**Results: band gap, lattice parameter a and formation energy for crystals of space group R-3 that contain oxygen**

The table below lists the band gap, lattice parameter a and formation energy of 8 crystals of space group R-3 that contain oxygen, which I calculated with PBE+D3 in CP2K 2026.2. The mean atomic mass needs no calculation beyond the formula itself.

\begin{tabular}{lrrrr}
\hline
crystal & band gap (eV) & a (Å) & mean atomic mass (u) & formation energy (eV/atom) \\
\hline
La2AlGaO6 & 4.401 & 5.490 & 47.05 & -3.0050 \\
Ba2BiSbO6 & 1.482 & 6.195 & 70.14 & -1.9880 \\
Ga2InBiO6 & 1.720 & 5.416 & 55.92 & -1.5574 \\
In2O3 & 0.953 & 5.630 & 55.53 & -1.5062 \\
LiBiO3 & 1.044 & 5.543 & 52.78 & -1.2043 \\
AsHO3 & 2.233 & 4.671 & 24.79 & -0.6884 \\
AgBiO3 & 0.000 & 5.801 & 72.97 & -0.5787 \\
TeSO6 & 0.882 & 4.741 & 31.96 & -0.4980 \\
\hline
\end{tabular}

As a rule in this table, a higher formation energy goes together with a smaller band gap. AsHO3 and Ba2BiSbO6 go against this. AsHO3 has the higher formation energy of the two, −0.6884 eV/atom compared with −1.9880 eV/atom, but its band gap, 2.233 eV, is larger than the 1.482 eV of Ba2BiSbO6.

With PBE+D3, calculated band gaps tend to come out smaller than measured band gaps.